I ran LDA calculations in FLEUR MaX-R8.1 for 13 crystals that contain bromine, and the table gives the resulting effective electron mass and band gap. All structures had been relaxed with PBEsol first, and the calculations here were done on those.

<table>
<tr><th>crystal</th><th>electron mass (mₑ)</th><th>band gap (eV)</th></tr>
<tr><td>LiBr (rock salt)</td><td>0.338</td><td>4.9</td></tr>
<tr><td>Na3Li3Br2Cl4 (C2/m)</td><td>0.374</td><td>4.6</td></tr>
<tr><td>Na2BrCl (P4/mmm)</td><td>0.335</td><td>4.3</td></tr>
<tr><td>LaYBr3Cl3 (P-6)</td><td>1.791</td><td>3.3</td></tr>
<tr><td>CsPbBr3 (cubic perovskite)</td><td>0.188</td><td>1.4</td></tr>
<tr><td>Sr2PBr (R-3m)</td><td>0.428</td><td>1.3</td></tr>
<tr><td>Hg2IBr (I4mm)</td><td>0.225</td><td>1.3</td></tr>
<tr><td>TlPbBr3 (cubic perovskite)</td><td>0.575</td><td>1.3</td></tr>
<tr><td>K3AgBr4 (Pm-3m)</td><td>0.275</td><td>1.2</td></tr>
<tr><td>Sr2AsBr (R-3m)</td><td>0.213</td><td>1.2</td></tr>
<tr><td>K3BaSe2Br (P4/mmm)</td><td>0.310</td><td>0.8</td></tr>
<tr><td>KAg3Br4 (Pm-3m)</td><td>0.191</td><td>0.5</td></tr>
<tr><td>Li2PdBr4 (P4/mmm)</td><td>0.524</td><td>0.4</td></tr>
</table>

- The effective electron mass ranged from 0.188 mₑ for CsPbBr3 up to 1.791 mₑ for LaYBr3Cl3.
- The band gap did not follow the effective electron mass in any clear way here.
- Averaged over the 3 crystals that contain chlorine, the effective electron mass was 0.833 mₑ. For the others the mean was 0.327 mₑ.

Measured band gaps are usually larger than those calculated with LDA.